## Computed minimum direct gap and density for a set of crystals that contain chlorine

This data set lists the minimum direct gap and density of 14 crystals that contain chlorine, all calculated with PBEsol in VASP.

| crystal | minimum direct gap (eV) | density (g/cm³) |
|---|---|---|
| Cs3Ca2Cl7 (I4/mmm) | 5.35 | 3.1 |
| YClO (P4/nmm) | 4.86 | 4.8 |
| K5BrCl4 (R-3m) | 4.54 | 2.2 |
| BaLa2Cl8 (C2/m) | 4.06 | 4.0 |
| Ca2BrCl3 (P-6m2) | 4.03 | 2.2 |
| BaSrCl2F2 (R-3m) | 3.83 | 3.7 |
| Y2Br3Cl3 (Pm) | 3.25 | 3.9 |
| CsScCl4 (R-3m) | 2.96 | 3.1 |
| SnClF (P6_3/mmc) | 2.38 | 3.1 |
| Mg3PCl3 (Pm-3m) | 2.32 | 2.5 |
| K2TiCl6 (P2_1/c) | 2.17 | 2.4 |
| Na4BN2Cl (P4/mmm) | 1.18 | 1.3 |
| LaTeCl (P4/nmm) | 0.44 | 6.1 |
| Cs2Sn2Br3Cl3 (Pmm2) | 0.39 | 3.9 |

The density ranges from 1.3 g/cm³ for Na4BN2Cl up to 6.1 g/cm³ for LaTeCl. In this table, the minimum direct gap and the density show no clear relation to each other.